# Electron affinity, ionisation energy and band gap for a set of films with (001) faces that contain oxygen

Table entries give the electron affinity, ionisation energy and band gap for 15 films with (001) faces that contain oxygen. These values come from LDA calculations carried out in GPAW 26.7.0. Structural relaxation preceded these calculations and was done with r2SCAN.

```
crystal       crystal structure    film  electron affinity (eV)  ionisation energy (eV)  band gap (eV)
CsClO4(001)               F-43m   8.1 Å                     1.8                     7.3           5.53
BaWO4(001)               I4_1/a  12.5 Å                     2.8                     7.1           4.31
HfO2(001)              P4_2/mnm   9.6 Å                     2.4                     6.3           3.87
MgHf2O5(001)               Cmcm  15.5 Å                     2.1                     5.8           3.63
ZrGeO4(001)              I4_1/a   5.3 Å                     4.2                     7.7           3.51
MgSiO3(001)                C2/c   7.4 Å                     3.1                     6.2           3.13
BaTeO3(001)              P2_1/m  20.3 Å                     2.6                     5.4           2.71
Ta2O5(001)                 C2/c  13.4 Å                     6.0                     8.7           2.71
TiO2(001)                  Pbcn   4.9 Å                     4.9                     7.2           2.39
HfSnO4(001)              P2_1/c  10.7 Å                     4.8                     7.0           2.22
Al4GeO8(001)               C2/m  22.8 Å                     4.7                     6.9           2.14
SiO2(001)                  C2/c  13.7 Å                     5.0                     7.1           2.08
MgGeO2(001)                Pnma  10.1 Å                     3.9                     5.7           1.74
SiGeO4(001)             P-42_1m  16.7 Å                     5.6                     6.6           1.01
SnO2(001)                  Pbcn  13.1 Å                     7.0                     7.6           0.54
```

The band gap ranges from 0.54 eV for SnO2(001) to 5.53 eV for CsClO4(001). Crystals with a larger band gap tend to have a smaller electron affinity. Ta2O5(001) and MgGeO2(001) run against this tendency. Ta2O5(001) has the larger band gap (2.71 eV against 1.74 eV), yet its electron affinity is larger (6.0 eV against 3.9 eV).